The table below holds 10 point defects in crystals that contain aluminium. Its columns give the density of states near the Fermi level and distance to the site's neighbours. The values come from calculations with HSE06 in the unnamed code.

```
crystal   crystal structure                      defect  DOS within 0.4 eV of the Fermi level (states/eV per atom)  mean distance to neighbours (Å)
AlPt                  P2_13  Si-doped, cell of 32 atoms                                                      0.080                             2.56
AlPd                  P2_13  Si-doped, cell of 32 atoms                                                      0.172                             2.56
AlCo2Si2              P-3m1  In-doped, cell of 45 atoms                                                      0.237                             2.45
MnAl12                 Im-3  Co-doped, cell of 52 atoms                                                      0.238                             2.66
CaAl2Ni3             P6/mmm  Sr-doped, cell of 36 atoms                                                      0.281                             3.21
Ti2AlN             P6_3/mmc                      25% Si                                                      0.327                             2.81
Al                   I4/mmm                    3.12% Ir                                                      0.342                             2.76
TiAl3            Cu3Au type  Zr-doped, cell of 32 atoms                                                      0.433                             2.85
AlPt3            Cu3Au type  Sn-doped, cell of 32 atoms                                                      0.472                             2.81
TiAl                 P4/mmm  Cd-doped, cell of 32 atoms                                                      0.602                             2.89
```

The distance to the site's neighbours and the density of states near the Fermi level tend to go together. A larger distance to the site's neighbours mostly comes with a higher density of states near the Fermi level. An exception appears with Sr-doped CaAl2Ni3 and Sn-doped AlPt3. Of the two, Sr-doped CaAl2Ni3 has the larger distance to the site's neighbours: 3.21 Å versus 2.81 Å. Its density of states near the Fermi level, however, is lower: 0.281 states/eV per atom versus 0.472 states/eV per atom. Of all crystals in the table, Cd-doped TiAl has the highest density of states near the Fermi level, at 0.602 states/eV per atom. The lowest density of states near the Fermi level belongs to Si-doped AlPt, at 0.080 states/eV per atom. The mean density of states near the Fermi level is 0.454 states/eV per atom for the 3 crystals that contain titanium. It is 0.260 states/eV per atom for the others.